**Crystals of two elements: bulk modulus and elastic constant C11**

The following table covers 15 crystals of two elements. The bulk modulus and elastic constant C11 given there were calculated in UPET with PET-OMat-S.

```
crystal     structure  bulk modulus (GPa)  C11 (GPa)
Na2S     antifluorite                  30       50.6
HgTe        rock salt                  51       84.9
Cd2Pt    antifluorite                  82       95.4
Ag2O        CdI2 type                  94      115.5
NiHg2          P4/mmm                  71      116.0
NbAl12           Im-3                  80      131.4
Ti2C            Fd-3m                 137      173.6
Pt3Pb      Cu3Au type                 173      216.1
Ni7Sb           Fm-3m                 178      232.9
FeCo3           P-3m1                 133      238.6
HfO2           rutile                 211      260.7
ZrSi        rock salt                 109      265.1
Pt5Ir4         I4/mmm                 266      392.2
WN           wurtzite                 300      403.3
ZrN         NiAs type                 230      439.8
```

- There is a general tendency for the bulk modulus to be higher where the elastic constant C11 is higher.
- An exception can be seen in ZrSi, whose elastic constant C11 (265.1 GPa) is higher than that of Pt3Pb (216.1 GPa), while its bulk modulus (109 GPa) is lower than that of Pt3Pb (173 GPa).
- At 300 GPa, the bulk modulus of WN is the highest in the table. That of Na2S, at 30 GPa, is the lowest.